The table lists the elastic constant C44, shear modulus and elastic constant C11 of 7 crystals of space group Pn-3m, calculated with PET-OMAD-S in UPET.

| crystal | C44 (GPa) | shear modulus (GPa) | C11 (GPa) |
|---|---|---|---|
| Hg3As2 | 2 | 2.6 | 58.88 |
| Cd3Sb2 | 4 | 3.5 | 47.04 |
| Cu2O | 12 | 3.9 | 124.87 |
| Au2Se | 12 | 7.2 | 74.65 |
| Na2Se | 26 | 10.1 | 13.98 |
| Na2O | 38 | 18.0 | 40.80 |
| Mg3Bi2 | 22 | 19.7 | 59.74 |

Na2O has the highest elastic constant C44 in the table, 38 GPa, and Hg3As2 the lowest, 2 GPa. As a rule, the shear modulus is higher for the crystals whose elastic constant C44 is higher. One exception is Na2Se against Mg3Bi2: Na2Se has the higher elastic constant C44 (26 GPa against 22 GPa), yet its shear modulus is lower (10.1 GPa against 19.7 GPa).